The minimum direct gaps shown here for 17 crystals that contain aluminium were not measured but calculated, with PBE+D3 as implemented in Quantum ESPRESSO. The crystal structures had been relaxed beforehand with PBE. The mean atomic mass required no calculation of the crystal and was obtained from the formula alone.

\begin{tabular}{lrrr}
\hline
crystal & structure & minimum direct gap (eV) & mean atomic mass (u) \\
\hline
InAlSb2 & R3m & 0.17 & 96 \\
GaAlSb2 & R3m & 0.16 & 85 \\
Al6GaSb7 & R3m & 0.60 & 77 \\
Al3Sb2As & Imm2 & 1.00 & 67 \\
AlGa2As3 & Imm2 & 0.62 & 65 \\
Al2SbAs & R3m & 0.37 & 63 \\
Al6GaAs7 & R3m & 1.19 & 54 \\
AlGaInP3 & Imm2 & 1.35 & 51 \\
Al2AsP & P3m1 & 1.75 & 40 \\
LuAl2GaO6 & R3 & 4.24 & 39 \\
AlCuS2 & I-42d & 1.59 & 39 \\
Al2GaInN4 & Pm & 1.57 & 37 \\
RbAlO2 & Fd-3m & 3.39 & 36 \\
GaAlN2 & P-4m2 & 2.65 & 31 \\
GaAl3N4 & P3m1 & 3.13 & 26 \\
Al2CS & R3m & 1.84 & 25 \\
AlN & wurtzite & 4.04 & 20 \\
\hline
\end{tabular}

The minimum direct gap was largest for LuAl2GaO6, at 4.24 eV, and smallest for GaAlSb2, at 0.16 eV. On the whole, the mean atomic mass decreased as the minimum direct gap increased, so that crystals with a larger minimum direct gap mostly had a lower mean atomic mass. An exception to this tendency was LuAl2GaO6: its minimum direct gap was larger than that of Al2CS (4.24 eV against 1.84 eV), yet its mean atomic mass was higher (39 u against 25 u). For the rest of the table the mean minimum direct gap was 2.28 eV, whereas for the 5 crystals that contain antimony it was 0.46 eV.